For 10 crystals that contain silicon, the elastic constant C33, minimum optical phonon frequency, mean nearest-neighbour distance and Debye temperature were calculated with PET-OMat-S+D3(BJ) using UPET and are given below.

```json
[
  {"crystal": "Sr2CaGa3Si3H3 (R3)", "C33 (GPa)": 72, "min. optical phonon at Γ (cm⁻¹)": 99.35, "mean nearest-neighbour distance (Å)": 2.089, "elastic Debye temperature (K)": 431},
  {"crystal": "Ga2CdSiAs4 (I-42m)", "C33 (GPa)": 90, "min. optical phonon at Γ (cm⁻¹)": 47.47, "mean nearest-neighbour distance (Å)": 2.423, "elastic Debye temperature (K)": 297},
  {"crystal": "SiGeSn2 (R3m)", "C33 (GPa)": 106, "min. optical phonon at Γ (cm⁻¹)": 40.91, "mean nearest-neighbour distance (Å)": 2.617, "elastic Debye temperature (K)": 275},
  {"crystal": "Si6GeSn5 (P3m1)", "C33 (GPa)": 126, "min. optical phonon at Γ (cm⁻¹)": 28.93, "mean nearest-neighbour distance (Å)": 2.485, "elastic Debye temperature (K)": 309},
  {"crystal": "Zr3Si3N8 (P-6)", "C33 (GPa)": 281, "min. optical phonon at Γ (cm⁻¹)": -200.16, "mean nearest-neighbour distance (Å)": 1.834, "elastic Debye temperature (K)": 323},
  {"crystal": "Hf3Si3N8 (P-6)", "C33 (GPa)": 319, "min. optical phonon at Γ (cm⁻¹)": -147.35, "mean nearest-neighbour distance (Å)": 1.828, "elastic Debye temperature (K)": 351},
  {"crystal": "Zr3Si3N8 (R3)", "C33 (GPa)": 343, "min. optical phonon at Γ (cm⁻¹)": 105.44, "mean nearest-neighbour distance (Å)": 1.806, "elastic Debye temperature (K)": 579},
  {"crystal": "Ru4SiGe3 (R3)", "C33 (GPa)": 349, "min. optical phonon at Γ (cm⁻¹)": 120.59, "mean nearest-neighbour distance (Å)": 2.426, "elastic Debye temperature (K)": 407},
  {"crystal": "Ti3Si3N8 (P-6)", "C33 (GPa)": 360, "min. optical phonon at Γ (cm⁻¹)": 87.27, "mean nearest-neighbour distance (Å)": 1.789, "elastic Debye temperature (K)": 586},
  {"crystal": "Hf3Si3N8 (R3)", "C33 (GPa)": 371, "min. optical phonon at Γ (cm⁻¹)": 82.38, "mean nearest-neighbour distance (Å)": 1.800, "elastic Debye temperature (K)": 481}
]
```

With 371 GPa, Hf3Si3N8 (R3) shows the highest elastic constant C33. Sr2CaGa3Si3H3 shows the lowest, with 72 GPa. Crystals with a higher Debye temperature tend to have a higher elastic constant C33 as well.

The trend does not hold for Sr2CaGa3Si3H3 and Si6GeSn5. Although the Debye temperature of Sr2CaGa3Si3H3 is higher (431 K versus 309 K), its elastic constant C33, 72 GPa, is lower than that of Si6GeSn5, 126 GPa. The elastic constant C33 shows no steady trend as one element descends its group: Ti3Si3N8 360 GPa, Zr3Si3N8 (P-6) 281 GPa, Hf3Si3N8 (P-6) 319 GPa.

The table reports imaginary phonon frequencies as negative numbers. A structure with such a frequency is not stable in the form considered.